# Calculated mean nearest-neighbour distance and Young's modulus of crystals of space group I4/mmm that contain oxygen

Calculated values of the mean nearest-neighbour distance and Young's modulus follow for 9 crystals of space group I4/mmm that contain oxygen. The method is PBEsol, and the program is VASP.

| crystal | mean nearest-neighbour distance (Å) | Young's modulus (GPa) |
|---|---|---|
| K2Na2I2O | 2.587 | 18.6 |
| CsAuO | 2.342 | 26.5 |
| Bi2TeO2 | 2.549 | 99.9 |
| Ca4As2O | 2.551 | 106.2 |
| Mg3Pb2As2O2 | 2.460 | 106.3 |
| FeO | 2.075 | 107.5 |
| Hf2N2O | 2.012 | 120.7 |
| Mg2HgO3 | 2.115 | 135.8 |
| Sr2TiO4 | 2.100 | 201.3 |

The highest Young's modulus belongs to Sr2TiO4 (201.3 GPa), the lowest Young's modulus to K2Na2I2O (18.6 GPa). The mean nearest-neighbour distance tends to fall as the Young's modulus rises. Compare Ca4As2O with CsAuO: the Young's modulus is 106.2 GPa and 26.5 GPa, so Ca4As2O has the higher Young's modulus. The mean nearest-neighbour distance of Ca4As2O (2.551 Å) is nevertheless larger than that of CsAuO (2.342 Å).